The table lists the minimum direct gap and electron affinity of 16 films with (11-20) faces. All values were calculated with PBE+D3(BJ) in VASP. The crystal structures were relaxed beforehand with PBE.

| crystal | crystal structure | film | minimum direct gap (eV) | electron affinity (eV) |
|---|---|---|---|---|
| ZnHg2SeS2(11-20) | P3m1 | 10.4 Å | 0.78 | 4.775 |
| AlBAs2(11-20) | R3m | 9.3 Å | 0.86 | 4.488 |
| AlGaPN(11-20) | R3m | 8.7 Å | 0.41 | 4.368 |
| Ge2SnPb(11-20) | P3m1 | 8.9 Å | 0.52 | 4.248 |
| In2AsP(11-20) | P3m1 | 10.7 Å | 0.96 | 4.166 |
| GaInSb2(11-20) | R3m | 11.4 Å | 0.46 | 4.068 |
| GaAlAs2(11-20) | R3m | 8.1 Å | 1.39 | 4.052 |
| CdSnTe3(11-20) | R3m | 8.7 Å | 0.92 | 4.026 |
| AlGa2SbAs2(11-20) | P3m1 | 8.3 Å | 1.21 | 3.970 |
| MgZnO2(11-20) | R-3m | 7.6 Å | 0.83 | 3.876 |
| MgCdS2(11-20) | P3m1 | 8.2 Å | 2.49 | 3.847 |
| Al4AsP3(11-20) | R3m | 3.9 Å | 2.26 | 3.740 |
| CdZnS2(11-20) | R3m | 4.0 Å | 2.40 | 3.690 |
| Cs2O(11-20) | R-3m | 10.7 Å | 0.58 | 1.564 |
| Sr2ClF3(11-20) | R3m | 6.3 Å | 4.73 | 1.395 |
| RbKH2(11-20) | R-3m | 8.3 Å | 2.38 | 0.955 |

The electron affinity of ZnHg2SeS2(11-20) is the largest in this set, at 4.775 eV. At the other end, RbKH2(11-20) has an electron affinity of 0.955 eV. Electron affinity and minimum direct gap tend to move in opposite directions. Where the electron affinity is larger, the minimum direct gap is usually smaller. The trend does not hold for GaAlAs2(11-20) and Cs2O(11-20). GaAlAs2(11-20) has a larger electron affinity than Cs2O(11-20) (4.052 eV and 1.564 eV). Its minimum direct gap of 1.39 eV is still larger than the 0.58 eV of Cs2O(11-20).